### Calculated mean nearest-neighbour distance and lattice parameter c for crystals of space group Pca2_1

For each of 7 crystals of space group Pca2_1, the table gives the mean nearest-neighbour distance and lattice parameter c as calculated with r2SCAN in VASP 6.6.1.

```
crystal,mean nearest-neighbour distance (Å),c (Å)
ZrO2,2.07,5.100
InAlN2,1.95,5.272
ZnSnN2,2.03,5.496
PdPtS4,2.27,5.955
GaAlN2,1.90,5.091
PdPtTe4,2.74,6.648
PdPtSe4,2.52,6.222
```

Of all the entries, PdPtTe4 has the largest mean nearest-neighbour distance, at 2.74 Å. The smallest mean nearest-neighbour distance, 1.90 Å, is found for GaAlN2. Where the lattice parameter c is larger, the mean nearest-neighbour distance is mostly larger too. InAlN2 and ZrO2 run against this: InAlN2 has the larger lattice parameter c (5.272 Å against 5.100 Å), yet its mean nearest-neighbour distance is smaller, 1.95 Å against 2.07 Å. With one element replaced by the next one down its group each time, the mean nearest-neighbour distance rises throughout: PdPtS4 2.27 Å, PdPtSe4 2.52 Å, PdPtTe4 2.74 Å.